### Mean nearest-neighbour distance and surface energy across a set of films that contain carbon

Calculated with PBEsol in the unnamed plane-wave code, the mean nearest-neighbour distance and surface energy of 9 films that contain carbon are collected in the table below.

| crystal | crystal structure | film | mean nearest-neighbour distance (Å) | surface energy (J/m²) |
|---|---|---|---|---|
| CN(010) | Pnnm | 7.9 Å | 1.40 | 2.10 |
| SiC(100) | C2/m | 10.0 Å | 1.71 | 1.41 |
| TaVC2(10-10) | R-3m | 5.3 Å | 1.96 | 3.64 |
| NbC(110) | zinc blende | 5.1 Å | 2.03 | 2.17 |
| Ti3NbCN3(010) | Cm | 7.5 Å | 2.03 | 3.12 |
| TiVC2(110) | P4/mmm | 4.2 Å | 2.04 | 1.83 |
| HfTaC2(11-20) | R-3m | 6.4 Å | 2.11 | 3.78 |
| Ta2C(10-10) | CdI2 type | 10.7 Å | 2.14 | 3.95 |
| HfTaNbC3(11-20) | P3m1 | 9.5 Å | 2.16 | 3.65 |

Crystals with a larger mean nearest-neighbour distance mostly have a higher surface energy as well. An exception is TiVC2(110) against TaVC2(10-10): TiVC2(110) has the larger mean nearest-neighbour distance of the two (2.04 Å against 1.96 Å), yet its surface energy of 1.83 J/m² is lower than that of TaVC2(10-10) (3.64 J/m²).